### Crystals of space group Pm: volume per atom, degree of spin polarisation near the Fermi level and maximum atomic spin moment

The table lists the volume per atom, degree of spin polarisation near the Fermi level and maximum atomic spin moment of 6 crystals of space group Pm. All values were calculated with PBEsol in VASP.

| crystal | volume per atom (Å³) | degree of spin polarisation (%) | max. spin moment of an atom (μB) |
|---|---|---|---|
| MnAl5Co2CuPt | 12.359 | 1 | 1.3 |
| V3AlO6 | 9.938 | 65 | 2.1 |
| ZrVW2Si4 | 14.475 | 9 | 0.4 |
| CoIr5Si2Ge | 13.582 | 1 | 0.9 |
| VPdPt2Si2Ge2 | 15.118 | 4 | 0.8 |
| CoPtSi | 12.662 | 39 | 0.9 |

In this table, the maximum atomic spin moment mostly falls as the volume per atom rises. A few crystals may depart from this. An example against the trend is VPdPt2Si2Ge2. Its volume per atom of 15.118 Å³ exceeds the 14.475 Å³ of ZrVW2Si4. Its maximum atomic spin moment of 0.8 μB is nonetheless larger than that of ZrVW2Si4, which is 0.4 μB. Of all crystals listed, VPdPt2Si2Ge2 has the largest volume per atom (15.118 Å³). V3AlO6 has the smallest volume per atom (9.938 Å³).

Whether every crystal listed here can be made is not shown by these calculations. Some are known only on paper.